### Computed band gaps of crystals of space group R-3m

For 7 crystals of space group R-3m, band gaps were calculated with r2SCAN in VASP and are given in the table. These calculations used structures relaxed previously with PBEsol. The mean atomic mass needed no calculation beyond the formula.

| crystal | mean atomic mass (u) | band gap (eV) |
|---|---|---|
| MgO2 | 19 | 3.1 |
| Sc2Ga2InN5 | 41 | 1.4 |
| Li4Fe3CoO8 | 24 | 0.5 |
| YSc6N7 | 33 | 0.3 |
| Ir3Ru4 | 140 | 0.0 |
| Zr4CN3 | 52 | 0.0 |
| TiNbC2 | 41 | 0.0 |

Where the mean atomic mass was higher, the band gap was mostly smaller. Against this tendency, Sc2Ga2InN5 had a higher mean atomic mass than YSc6N7 (41 u and 33 u) but a larger band gap (1.4 eV and 0.3 eV).